**Computed volume per atom, minimum optical phonon frequency and maximum zone-centre phonon frequency without LO shift across crystals of two elements**

I run SevenNet-0 calculations in SevenNet 0.13.0 for 15 crystals of two elements, and the table shows the resulting volume per atom, minimum optical phonon frequency and maximum zone-centre phonon frequency without LO shift.

```
crystal             volume per atom (Å³)  min. optical phonon at Γ (cm⁻¹)  max. phonon at Γ, no LO shift (cm⁻¹)
VRh3 (Cu3Au type)                   13.9                           102.95                                185.97
Li2O (Pn-3m)                        12.6                           −76.78                                728.23
TiO2 (I4_1/amd)                     11.7                            80.71                                545.81
FePd (NiAs type)                    14.0                            56.10                                235.65
Cr5W2 (C2/m)                        13.1                            50.62                                248.17
ZnF2 (rutile)                       12.2                            65.62                                475.70
InPt3 (Cu3Au type)                  16.6                            64.86                                142.79
TaSi2 (Fddd)                        14.8                            94.61                                328.93
InAg3 (Cu3Au type)                  19.0                            73.04                                128.26
CaPb3 (Cu3Au type)                  30.4                            35.85                                 81.09
Ta3Cu2 (I4/mmm)                     16.0                            69.52                                181.92
TiCu3 (Cu3Au type)                  12.6                           146.74                                236.70
Cu5Pt3 (P2/m)                       13.5                            37.69                                236.21
WN (WC type)                        10.4                           303.32                                309.08
NbCu (R-3m)                         15.8                            81.62                                188.87
```

The volume per atom and the maximum zone-centre phonon frequency without LO shift mostly run against each other. A larger volume per atom usually comes with a lower maximum zone-centre phonon frequency without LO shift. Compare Li2O with WN. The volume per atom is 12.6 Å³ for Li2O and 10.4 Å³ for WN. The maximum zone-centre phonon frequency without LO shift is 728.23 cm⁻¹ and 309.08 cm⁻¹. So Li2O has the larger volume per atom and yet the higher maximum zone-centre phonon frequency without LO shift. I find the same kind of exception when I compare TaSi2 with TiCu3. With 14.8 Å³ against 12.6 Å³, TaSi2 has the larger volume per atom, and still its maximum zone-centre phonon frequency without LO shift is higher: 328.93 cm⁻¹, where TiCu3 gives 236.70 cm⁻¹. The volume per atom is largest for CaPb3, at 30.4 Å³, and smallest for WN, at 10.4 Å³. Some frequencies in the table carry a minus sign. These are imaginary frequencies, and they show that the structure is not stable in this form.